# Computed minimum direct gaps for crystals that contain oxygen

Listed below are 9 crystals that contain oxygen together with their minimum direct gaps, as calculated with BLYP using Quantum ESPRESSO. All calculations start from structures relaxed beforehand with HSE06. The mean atomic mass follows from the chemical formula, so it does not depend on the calculations.

<table>
<tr><th>crystal</th><th>minimum direct gap (eV)</th><th>mean atomic mass (u)</th></tr>
<tr><td>Cu2O (Pn-3m)</td><td>0.64</td><td>47.7</td></tr>
<tr><td>LiInO2 (R-3m)</td><td>2.69</td><td>38.4</td></tr>
<tr><td>Sr3SiO (Pnma)</td><td>0.37</td><td>61.4</td></tr>
<tr><td>LaBiO4 (C2/c)</td><td>1.33</td><td>68.6</td></tr>
<tr><td>InGaZnO4 (R3m)</td><td>1.37</td><td>44.8</td></tr>
<tr><td>ZrO2 (P4_2/nmc)</td><td>4.21</td><td>41.1</td></tr>
<tr><td>CaSi2O5 (C2/c)</td><td>5.47</td><td>22.0</td></tr>
<tr><td>CaPb2O5 (C2/c)</td><td>0.55</td><td>66.8</td></tr>
<tr><td>WO3 (P4/nmm)</td><td>0.70</td><td>58.0</td></tr>
</table>

The minimum direct gap ranges from 0.37 eV for Sr3SiO to 5.47 eV for CaSi2O5. For most pairs of crystals, the one with the larger minimum direct gap has the lower mean atomic mass. One counterexample is LaBiO4, whose minimum direct gap of 1.33 eV is larger than that of Cu2O (0.64 eV). Its mean atomic mass of 68.6 u is nevertheless higher than the 47.7 u found for Cu2O.